## How crystals of space group P-43m that contain germanium differ in minimum direct gaps

Here are 7 crystals of space group P-43m that contain germanium, with their minimum direct gaps as calculated with HSE06 using VASP. Structural relaxation was done beforehand, with PBEsol. Mean atomic mass comes straight from the formula rather than from the calculations.

```
crystal   minimum direct gap (eV)  mean atomic mass (u)
Si3Ge4Sn                    0.816                 61.69
Mg4GeBr4                    1.349                 54.39
Si5Ge3                      1.062                 44.79
Ge3C5                       2.475                 34.74
Si3Ge5                      1.093                 55.93
Ca4GeBr4                    0.926                 61.40
Sr4GeBr4                    0.596                 82.53
```

Where the mean atomic mass is higher, the minimum direct gap is mostly smaller. The tendency has exceptions, among them Mg4GeBr4 and Si5Ge3. Although the mean atomic mass of Mg4GeBr4 is higher, at 54.39 u against 44.79 u, its minimum direct gap is larger: 1.349 eV against 1.062 eV.